**Crystals that contain zinc: shear modulus, transverse speed of sound and volume per atom**

The table lists 14 crystals that contain zinc with their shear modulus, transverse speed of sound and volume per atom. Every value comes from my LDA calculations in SIESTA.

\begin{tabular}{lrrrr}
\hline
crystal & structure & shear modulus (GPa) & transverse speed of sound (km/s) & volume per atom (Å³) \\
\hline
Mg3ZnO4 & Cmmm & 120.71 & 5.142 & 9.2 \\
Mg3ZnO4 & P4/mmm & 123.11 & 5.197 & 9.2 \\
ZnCdO2 & P4/mmm & 68.33 & 2.958 & 11.1 \\
Zn2Si & antifluorite & 24.39 & 2.095 & 15.8 \\
ZnAu3 & Cu3Au type & 28.16 & 1.285 & 16.0 \\
Zn6TeS5 & P31m & 30.75 & 2.573 & 20.3 \\
YZn & CsCl type & 29.29 & 2.170 & 20.6 \\
Zn2HgS3 & R3m & 24.87 & 2.098 & 20.9 \\
YZn & R-3m & 19.98 & 1.889 & 22.9 \\
MgZnSe2 & Pmc2\_1 & 19.01 & 2.108 & 24.0 \\
MgZnSe2 & P3m1 & 18.01 & 2.052 & 24.0 \\
ZnSnAs2 & I-42d & 32.46 & 2.415 & 24.6 \\
ZnSnAs2 & R3m & 27.88 & 2.234 & 24.8 \\
MgZnPI & P3m1 & 8.14 & 1.448 & 26.4 \\
\hline
\end{tabular}

I see a general trend: a higher transverse speed of sound usually comes with a higher shear modulus. MgZnSe2 (Pmc2_1) and ZnAu3 don't fit the trend. Although MgZnSe2 (Pmc2_1) has the higher transverse speed of sound (2.108 km/s versus 1.285 km/s), its shear modulus is lower: 19.01 GPa against 28.16 GPa. If I take only the 3 crystals that contain oxygen, the shear modulus averages 104.05 GPa. The others average 23.90 GPa. The shear modulus ranges from 8.14 GPa for MgZnPI up to 123.11 GPa for Mg3ZnO4 (P4/mmm).